For 15 crystals that contain platinum, density, Debye temperature, shear modulus and longitudinal speed of sound were computed at the SevenNet-0 level with SevenNet, as listed below.

\begin{tabular}{lrrrrr}
\hline
crystal & structure & density (g/cm³) & elastic Debye temperature (K) & shear modulus (GPa) & longitudinal speed of sound (km/s) \\
\hline
NiPtRhRu & Pmmm & 13.891 & 324.9 & 74.5 & 5.039 \\
Sr2Pt3O8 & R-3m & 7.733 & 302.2 & 37.7 & 4.732 \\
Fe5Ni2Pt3 & P4/mmm & 12.670 & 314.6 & 61.4 & 4.660 \\
BaCaPt3O8 & R3m & 7.701 & 292.8 & 35.3 & 4.655 \\
Co2PdPt & Pmmm & 12.918 & 311.7 & 63.4 & 4.608 \\
Fe2NiPt & R-3m & 11.674 & 262.9 & 39.2 & 4.595 \\
Ni7PtSiGe7 & Cm & 8.566 & 258.5 & 29.0 & 4.545 \\
Ni2Pt3Ru & C2/m & 16.091 & 263.2 & 56.6 & 4.516 \\
PdPtSi2 & Pmn2\_1 & 9.742 & 234.2 & 28.8 & 4.437 \\
Ni3PtGe4 & Pmc2\_1 & 9.548 & 248.8 & 30.9 & 4.271 \\
PdPt3Si4 & P2\_1/m & 10.887 & 219.0 & 28.2 & 4.205 \\
Fe2NiPt3 & P2/m & 15.215 & 256.3 & 51.0 & 3.972 \\
Ni2Pt12Ru & I4/m & 18.916 & 215.6 & 47.0 & 3.860 \\
Ni2CuPt12 & I4/m & 18.723 & 210.6 & 44.2 & 3.824 \\
PtIrGe2 & Pmn2\_1 & 13.537 & 189.5 & 27.5 & 3.616 \\
\hline
\end{tabular}

Crystals with a higher longitudinal speed of sound mostly have a higher Debye temperature as well. PdPtSi2 and Fe2NiPt3 go against this: PdPtSi2 has the higher longitudinal speed of sound (4.437 km/s against 3.972 km/s), yet its Debye temperature is lower, 234.2 K against 256.3 K. The Debye temperature ranges from 189.5 K for PtIrGe2 to 324.9 K for NiPtRhRu.